## Films with (010) faces: calculated work function and net spin moment per atom

Calculated with PBEsol in VASP 6.6.1, the work function and net spin moment per atom of 12 films with (010) faces are collected in the table below.

\begin{tabular}{lrrrr}
\hline
crystal & crystal structure & film & work function (eV) & net moment per atom (μB) \\
\hline
Zr2VCN2(010) & Imm2 & 6.7 Å & 3.09 & 0.06 \\
Fe2Ni(010) & Immm & 6.8 Å & 4.55 & 2.03 \\
CrSb2(010) & Pnnm & 10.1 Å & 4.61 & 1.04 \\
MnFeCo2B4(010) & – & 8 Å, Mn at the surface & 4.63 & 0.47 \\
Mn2Fe3Co5Ni5(010) & – & 9 Å, Mn at the surface & 4.67 & 1.73 \\
FeSb2(010) & Pnnm & 6.4 Å & 4.68 & 0.48 \\
Fe2Sb3P(010) & – & 13 Å, P at the surface & 4.68 & 0.19 \\
Fe5CoNi2(010) & Cmm2 & 9.6 Å & 4.90 & 1.97 \\
Fe2Co(010) & – & 8 Å, Fe at the surface & 4.99 & 2.32 \\
FeCo(010) & – & 8 Å, Fe at the surface & 5.01 & 2.21 \\
FeCo2Ru(010) & – & 8 Å, Ru at the surface & 5.17 & 1.73 \\
TiVO4(010) & Pc & 9.1 Å & 5.51 & 0.17 \\
\hline
\end{tabular}

Sorting by work function does not bring the net spin moments per atom into any recognisable pattern. Net spin moment per atom ranges from 0.06 μB for Zr2VCN2(010) up to 2.32 μB for Fe2Co(010).